### Boron vacancies: maximum shift of a host atom and defect formation energy

For 8 boron vacancies, the table gives maximum shift of a host atom and defect formation energy. Everything in it was computed with PBEsol in GPAW.

```
crystal  crystal structure                                     defect  max. shift of a host atom (Å)  defect formation energy (eV)
WB                    Cmcm                B vacancy, cell of 27 atoms                          0.036                         −0.36
AlB3P4               P-43m                B vacancy, cell of 31 atoms                          0.283                          1.98
CeB6                 Pm-3m                B vacancy, cell of 27 atoms                          0.093                          2.99
CrFeB4               P-6m2  B vacancy (site 1 of 2), cell of 23 atoms                          0.041                          2.76
WMoB4                P-3m1  B vacancy (site 3 of 4), cell of 47 atoms                          0.055                          2.83
AlBP2                  R3m                B vacancy, cell of 27 atoms                          1.731                          0.77
LaPbB12             P4/mmm  B vacancy (site 2 of 3), cell of 27 atoms                          0.330                          3.41
B2PN                    Cm  B vacancy (site 6 of 6), cell of 23 atoms                          0.490                          2.74
```

I don't see any clear relation between the maximum shift of a host atom and the defect formation energy in this table. Of all the crystals listed, the B vacancy in LaPbB12 has the highest defect formation energy and the B vacancy in WB the lowest defect formation energy: 3.41 eV and −0.36 eV, respectively.

Note on the defects: they are neutral, and the reference for added or removed atoms is the pure elements.